The following table gives the effective electron mass and Poisson's ratio of 10 crystals that contain lithium. Every value in it was calculated with PBE+D3 in SIESTA.

```
crystal     structure  electron mass (mₑ)  Poisson's ratio
NaLi3I4         Pm-3m                0.31           0.2309
KLi3Br4         Pm-3m                0.38           0.2562
K3LiBr4         Pm-3m                0.45           0.2806
Li4PH          I4_1/a                0.33           0.3008
LiGaTe2         I-42d                0.23           0.3058
LiInTe2         I-42d                0.20           0.3195
Li4AsH         I4_1/a                0.30           0.3234
LiBiO3            R-3                0.31           0.3285
Li2Ag2TeSe       P4mm                0.08           0.3443
LiAuO          I4/mmm                0.59           0.3633
```

The Poisson's ratio ranges from 0.2309 for NaLi3I4 up to 0.3633 for LiAuO. If there is a connection between effective electron mass and Poisson's ratio in these crystals, the table does not show it clearly.